## Computed elastic constant C13, lattice parameter a, elastic constant C11 and Young's modulus across crystals of space group I4/m that contain nitrogen

For this screening we calculated the elastic constant C13, lattice parameter a, elastic constant C11 and Young's modulus of 7 crystals of space group I4/m that contain nitrogen using SevenNet-l3i5 as implemented in SevenNet, and the results are collected in the table.

| crystal | C13 (GPa) | a (Å) | C11 (GPa) | Young's modulus (GPa) |
|---|---|---|---|---|
| V4CrN5 | 176.91 | 6.531 | 466.37 | 177.28 |
| Nb4VN5 | 175.48 | 6.946 | 452.49 | 217.86 |
| Ta4VN5 | 221.34 | 6.951 | 433.03 | 197.29 |
| Ti4CrN5 | 160.97 | 6.690 | 423.62 | 288.54 |
| VW4N5 | 263.18 | 7.035 | 374.22 | 139.44 |
| Hf4CrN5 | 165.52 | 7.149 | 339.79 | 207.27 |
| Zr4CrN5 | 128.66 | 7.167 | 329.44 | 241.49 |

At the top of the range, the lattice parameter a of Zr4CrN5 is largest, at 7.167 Å. At the bottom sits V4CrN5, with 6.531 Å. The lattice parameter a and the elastic constant C11 pull in opposite directions. A larger lattice parameter a usually means a lower elastic constant C11. An exception to this trend shows up with Nb4VN5 and Ti4CrN5. Although Nb4VN5 has the larger lattice parameter a of the two (6.946 Å against 6.690 Å), its elastic constant C11 is higher, at 452.49 GPa against 423.62 GPa. Replacing one element by heavier members of its group gives Ti4CrN5 6.690 Å, Zr4CrN5 7.167 Å, Hf4CrN5 7.149 Å, with the lattice parameter a moving up and down rather than one way.